Ionisation energy, minimum direct gap and electron affinity for a set of single layers

Data: ionisation energy, minimum direct gap and electron affinity of 6 single layers, each value calculated in VASP with rVV10. The geometries come from an earlier relaxation with PBEsol.

<table>
<tr><th>crystal</th><th>ionisation energy (eV)</th><th>minimum direct gap (eV)</th><th>electron affinity (eV)</th></tr>
<tr><td>Sb4Se5S</td><td>5.40</td><td>0.9</td><td>4.93</td></tr>
<tr><td>As4Se5S</td><td>5.35</td><td>1.1</td><td>4.62</td></tr>
<tr><td>PtO2</td><td>6.97</td><td>2.2</td><td>5.25</td></tr>
<tr><td>Bi4Se5S</td><td>5.97</td><td>1.2</td><td>5.15</td></tr>
<tr><td>SnO2</td><td>8.51</td><td>3.3</td><td>5.83</td></tr>
<tr><td>In4Se5S</td><td>6.20</td><td>0.4</td><td>5.84</td></tr>
</table>

In the table, In4Se5S has the largest electron affinity, at 5.84 eV, and As4Se5S has the smallest electron affinity, at 4.62 eV. Crystals with a higher ionisation energy mostly have a larger electron affinity as well. PtO2 and In4Se5S run against this tendency. PtO2 has the higher ionisation energy, 6.97 eV against 6.20 eV, but its electron affinity, 5.25 eV, is smaller than the 5.84 eV of In4Se5S.